The table gives calculated values of the mean nearest-neighbour distance and formation energy for 13 crystals that contain oxygen. The calculations were done in SevenNet 0.13.0 with SevenNet-0+D3(BJ).

| crystal | mean nearest-neighbour distance (Å) | formation energy (eV/atom) |
|---|---|---|
| Si3GeO8 (P3) | 1.628 | -2.534 |
| ZrSiO4 (Imm2) | 1.715 | -2.941 |
| Sc2AsPO8 (I-4m2) | 1.716 | -2.671 |
| SiGe3N4O2 (P1) | 1.739 | -0.925 |
| Ta2O5 (Cmmm) | 1.943 | -2.870 |
| LaLuAl2O6 (I-42m) | 1.990 | -3.432 |
| Au2O3 (Fdd2) | 2.013 | -0.057 |
| BaCaTi2O6 (P4mm) | 2.068 | -3.214 |
| Mg2Cd3O5 (R3m) | 2.070 | -1.673 |
| Sc2ZrPbO6 (P4/mmm) | 2.142 | -2.618 |
| Ba2TaAlO6 (Fm-3m) | 2.156 | -3.129 |
| La2Zr2O7 (Fd-3m) | 2.179 | -3.561 |
| Bi2SeO2 (I4/mmm) | 2.514 | -1.113 |

- Of the crystals in the table, Au2O3 has the highest formation energy, at -0.057 eV/atom, and La2Zr2O7 has the lowest formation energy, at -3.561 eV/atom.
- Comparing the mean nearest-neighbour distance with the formation energy does not show a clear pattern in this table.
- Although the mean nearest-neighbour distance of BaCaTi2O6 (2.068 Å) is almost equal to that of Mg2Cd3O5 (2.070 Å), the formation energy differs clearly: -3.214 eV/atom against -1.673 eV/atom.